The maximum shift of a host atom and defect formation energy of 8 hydrogen interstitials in crystals that contain sulfur were computed at the PET-OMat-S level with UPET. The table below gives the results.

| crystal | crystal structure | defect | max. shift of a host atom (Å) | defect formation energy (eV) |
|---|---|---|---|---|
| FeS2 | Pnnm | H interstitial, cell of 49 atoms | 0.09 | 1.4 |
| MgS | P6_3mc | H interstitial, cell of 33 atoms | 0.09 | 2.0 |
| ReSeS | F-43m | H interstitial, cell of 25 atoms | 0.13 | 0.6 |
| LaCuSO | P4/nmm | H interstitial, cell of 33 atoms | 0.22 | 1.4 |
| MgSc2S4 | spinel | H interstitial, cell of 29 atoms | 0.26 | 1.2 |
| Pb2SeS | R-3m | H interstitial, +1.5% biaxial strain in the (0001) plane, cell of 29 atoms | 0.33 | 0.9 |
| Zr2HfS6 | P-3m1 | H interstitial, cell of 37 atoms | 0.55 | 0.6 |
| Cu2AgAsS4 | I-42m | H interstitial, cell of 41 atoms | 0.83 | 0.6 |

The defect formation energy mostly fell as the maximum shift of a host atom rose across the table. Against this, the H interstitial in MgSc2S4 had a larger maximum shift of a host atom than the H interstitial in ReSeS (0.26 Å and 0.13 Å), while its defect formation energy was higher (1.2 eV and 0.6 eV). The defect energies assumed neutral defects and exchange of atoms with the pure elements.